The gap between filled and empty levels and maximum atomic spin moment of point defects in crystals that contain zirconium

Listed below are 9 point defects in crystals that contain zirconium together with their gap between filled and empty levels and maximum atomic spin moment, as calculated in SIESTA at the PBEsol level. Before these calculations, the structures were relaxed using r2SCAN, which is not the method used for the values here.

```
crystal      crystal structure                                      defect  gap between filled and empty levels (eV)  max. spin moment of an atom (μB)
Zr3HfO8                  P-42m                                     16.7% Y                                     0.000                              0.07
Zr3Si3N8                    R3                  Ge-doped, cell of 28 atoms                                     0.000                              0.17
Y2Zr2O7                  Fd-3m                 Y vacancy, cell of 43 atoms                                     0.000                              0.21
La4Zr3HfO14               R-3m                   F-doped, cell of 44 atoms                                     0.562                              0.22
ZrHfGe2O8                  I-4                  Sb-doped, cell of 24 atoms                                     0.000                              0.25
Zr3SiO8                  P-43m                Zr vacancy, cell of 47 atoms                                     0.290                              0.68
ZrHf3O8                   Amm2  Hf vacancy (site 1 of 2), cell of 23 atoms                                     0.169                              0.70
BaNaZrNbO6               F-43m            O interstitial, cell of 31 atoms                                     0.631                              1.34
ZrO2                  P4_2/nmc                   W-doped, cell of 24 atoms                                     0.641                              1.48
```

There is a tendency, rather than a strict rule, for a larger maximum atomic spin moment to accompany a larger gap between filled and empty levels. One case running against this is the Hf vacancy in ZrHf3O8, whose maximum atomic spin moment (0.70 μB) exceeds that of F-doped La4Zr3HfO14 (0.22 μB) while its gap between filled and empty levels (0.169 eV) is smaller than that of F-doped La4Zr3HfO14 (0.562 eV).